**Results for films with (110) faces: ionisation energy and electron affinity**

The table lists the ionisation energy and electron affinity of 14 films with (110) faces, as calculated with LDA in VASP. Structural relaxation had been carried out separately, with PBEsol, prior to these calculations.

```
crystal       crystal structure                     film  ionisation energy (eV)  electron affinity (eV)
NbCoPb(110)        half-Heusler                   10.6 Å                     4.5                   4.516
Sc2InN3(110)             I4/mmm                    9.1 Å                     4.4                   3.285
SiS2(110)                 I-42d                   11.7 Å                     6.9                   4.525
SrSe(110)             rock salt                   11.0 Å                     4.2                   2.719
Rb4HCl3(110)             P4/mmm                   16.1 Å                     4.1                   1.348
SnC(110)            zinc blende          5.3 Å, H-capped                     4.9                   2.636
Hg2TeSe(110)             Pmc2_1                   11.6 Å                     5.3                   4.971
NaPN2(110)                I-42d                    8.8 Å                     5.5                   2.624
MgZnTe2(110)                  –  11 Å, Te at the surface                     5.7                   3.659
ZnCuO2(110)                   –   8 Å, Cu at the surface                     5.1                   5.108
CsF(110)              rock salt                   10.5 Å                     5.5                   1.081
ZrPtSi(110)        half-Heusler                   10.7 Å                     4.1                   4.014
LiAsSe2(110)               C2/m                   16.2 Å                     5.2                   4.990
SiGe(110)           zinc blende          9.8 Å, H-capped                     4.6                   3.635
```

No clear relation between the electron affinity and the ionisation energy is seen in this table.